Below you'll find effective hole mass and band gap for 6 crystals of space group P3m1. These are calculated values (rev-vdW-DF2, run in CP2K 2026.2). Before these calculations, the structures had been relaxed with r2SCAN, which is another method.

```json
[
  {"crystal": "AlGa4BN6", "hole mass (mₑ)": 0.60, "band gap (eV)": 2.410},
  {"crystal": "SiC", "hole mass (mₑ)": 0.65, "band gap (eV)": 2.116},
  {"crystal": "SnC", "hole mass (mₑ)": 0.28, "band gap (eV)": 1.673},
  {"crystal": "Al5BN6", "hole mass (mₑ)": 0.83, "band gap (eV)": 4.226},
  {"crystal": "Zn3Te2Se", "hole mass (mₑ)": 0.20, "band gap (eV)": 0.419},
  {"crystal": "GeC", "hole mass (mₑ)": 0.48, "band gap (eV)": 2.259}
]
```

There is a general tendency for the band gap to be larger where the effective hole mass is larger, with some exceptions. It doesn't hold for SiC and AlGa4BN6. With 0.65 mₑ against 0.60 mₑ, SiC has the larger effective hole mass of the two, yet its band gap (2.116 eV) is smaller than that of AlGa4BN6 (2.410 eV). The band gap ranges from 0.419 eV for Zn3Te2Se up to 4.226 eV for Al5BN6. For SiC 2.116 eV, GeC 2.259 eV, SnC 1.673 eV, where only one element is replaced by the next one down its group, the band gap changes direction along the way.